Data set: distance to the site's neighbours and change in volume per atom of arsenic-doped crystals that contain tin

This data set lists the distance to the site's neighbours and change in volume per atom of 10 arsenic-doped crystals that contain tin. All values were calculated with MACE-MPA-0 in MACE 0.3.16.

| crystal | crystal structure | defect | mean distance to neighbours (Å) | change in volume (%) |
|---|---|---|---|---|
| Ba2TiSnO6 | Amm2 | As-doped, cell of 30 atoms | 2.44 | 6.5 |
| Ca2SnO4 | Pbam | As-doped, cell of 28 atoms | 2.65 | 6.5 |
| Si5Sn | P3m1 | As-doped, cell of 24 atoms | 2.57 | 0.8 |
| Ge2Sn | P3m1 | As-doped, cell of 24 atoms | 2.63 | 0.6 |
| Si2Ge2SnC | P3m1 | As-doped, −2% biaxial strain in the (0001) plane, cell of 24 atoms | 2.39 | 0.0 |
| Si3Ge2Sn | P3m1 | As-doped, +1% biaxial strain in the (0001) plane, cell of 24 atoms | 2.52 | -0.2 |
| ZnCu2SnSe3S | Cm | As-doped, cell of 32 atoms | 2.44 | -0.3 |
| Sn5Se3S2 | C2/m | As-doped, cell of 30 atoms | 2.92 | -0.3 |
| CuAg11Sn4 | Fmm2 | As-doped, cell of 32 atoms | 2.97 | -0.8 |
| SnGeSiC | R3m | As-doped, cell of 28 atoms | 2.18 | -1.4 |

As-doped Ca2SnO4 and As-doped Ge2Sn have nearly the same distance to the site's neighbours (2.65 Å and 2.63 Å) but clearly different values of change in volume per atom (6.5 % and 0.6 %). Sorting by distance to the site's neighbours does not bring the values of change in volume per atom into any recognisable order.